**Calculated effective hole mass and band gap for crystals of three elements**

Effective hole mass and band gap of 6 crystals of three elements, from LDA calculations in FLEUR. Geometries come from a relaxation with r2SCAN+D3(BJ). The mean atomic mass is not calculated but taken from the formula.

```
crystal  structure  mean atomic mass (u)  hole mass (mₑ)  band gap (eV)
BiBrO       P4/nmm                 101.6             1.0           2.05
ZrNCl         R-3m                  46.9             0.9           1.71
CdPbTe2        R3m                 143.7             0.4           0.47
InSbS         C2/m                  89.5             0.5           0.74
GaInS2       P-3m1                  62.2             0.3           0.85
Zr2Se3S         Cm                  75.2             0.3           0.34
```

Band gap is largest for BiBrO (2.05 eV) and smallest for Zr2Se3S (0.34 eV). Where band gap is larger, effective hole mass is mostly larger as well.

For GaInS2 the band gap is larger than for CdPbTe2 (0.85 eV, 0.47 eV), but the effective hole mass is smaller (0.3 mₑ, 0.4 mₑ). Crystals that contain sulfur (3 of them) average 0.64 eV in band gap, against 1.41 eV for the others.